GPAW 26.7.0 calculations at the PW91 level gave the maximum atomic spin moments of the 6 crystals of space group P4mm listed here. Crystal structures come from a prior relaxation with PBE. The mean atomic mass is not a calculated result but follows from the formula.

```
crystal     mean atomic mass (u)  max. spin moment of an atom (μB)
Fe4AsP                        55                             2.111
FeCo3Ni3Pt                    75                             2.756
BaYCuAgO5                     53                             0.001
Fe4SbP                        63                             2.408
CaYCuAgO5                     42                             0.000
Fe4BiP                        77                             2.484
```

The maximum atomic spin moment ranges from 0.000 μB for CaYCuAgO5 to 2.756 μB for FeCo3Ni3Pt. As a rule, a higher mean atomic mass goes with a larger maximum atomic spin moment in this table. Compare Fe4BiP and FeCo3Ni3Pt: the mean atomic mass is 77 u against 75 u, the maximum atomic spin moment 2.484 μB against 2.756 μB, so Fe4BiP combines a higher mean atomic mass with a maximum atomic spin moment that is smaller. The 3 crystals that contain phosphorus have a mean maximum atomic spin moment of 2.334 μB, the others one of 0.919 μB.